### Calculated band gap and maximum atomic spin moment for a set of single layers that contain chlorine

For 10 single layers that contain chlorine, the band gap and maximum atomic spin moment were computed with PBE in GPAW 26.7.0. The table shows them. The geometries come from a prior relaxation with PBEsol.

```
crystal    band gap (eV)  max. spin moment of an atom (μB)
Fe2AsCl              0.0                             2.228
Ni2PBr2Cl            0.0                             0.804
VCrBr5Cl             0.2                             2.750
VCrBr3Cl3            0.2                             2.735
MnICl                1.0                             4.284
Cr2Br5Cl             1.7                             2.730
MnCdBr3Cl            1.7                             4.318
Cr2BrCl5             1.8                             2.702
MnCdBrCl3            1.9                             4.333
MnCdCl4              1.9                             4.337
```

On the whole, the band gap is larger where the maximum atomic spin moment is larger. VCrBr5Cl and Cr2BrCl5 go against this. The maximum atomic spin moment of VCrBr5Cl is larger (2.750 μB against 2.702 μB), but its band gap is smaller (0.2 eV against 1.8 eV). Of the crystals, 4 contain manganese. Their mean maximum atomic spin moment is 4.318 μB, that of the others 2.325 μB.